## Effective hole mass, mean nearest-neighbour distance, density and effective electron mass across crystals that contain carbon, calculated values

I ran HSE06 calculations in VASP for 11 crystals that contain carbon and collected their effective hole mass, mean nearest-neighbour distance, density and effective electron mass in the table below.

```
crystal              hole mass (mₑ)  mean nearest-neighbour distance (Å)  density (g/cm³)  electron mass (mₑ)
CuCSN (P6_3mc)                  0.8                                 1.48             2.82                 0.8
CuCSN (R3m)                     0.7                                 1.48             2.80                 0.5
Mg2C3 (Pnnm)                    1.2                                 1.67             2.25                 0.4
Al2InSi3C3N3 (P31m)             0.7                                 1.86             4.17                 0.4
SiC (zinc blende)               0.5                                 1.88             3.24                 0.3
GeSiC2 (P3m1)                   0.5                                 1.91             4.69                 0.4
GeSiC2 (P-4m2)                  0.4                                 1.91             4.70                 0.3
Al4C3 (R-3m)                    0.7                                 1.96             2.99                 0.3
GeC (zinc blende)               0.3                                 1.98             5.92                 0.3
Si3GeC2 (Cmc2_1)                0.6                                 1.99             3.82                 0.3
In4SeC2S (I-4)                  0.2                                 2.30             5.80                 0.1
```

Of all entries, GeC shows the highest density (5.92 g/cm³), while Mg2C3 shows the lowest density (2.25 g/cm³). I see a tendency for the density to run against the effective hole mass: where the effective hole mass is larger, the density is mostly lower. An example against the trend: Al2InSi3C3N3 has a larger effective hole mass than SiC, 0.7 mₑ compared with 0.5 mₑ, and still a higher density, 4.17 g/cm³ compared with 3.24 g/cm³. Mean density: 4.78 g/cm³ for the 4 crystals that contain germanium, 3.44 g/cm³ for the others. I cannot judge from these calculations whether each of these crystals can be made. Some exist only as calculated structures on paper.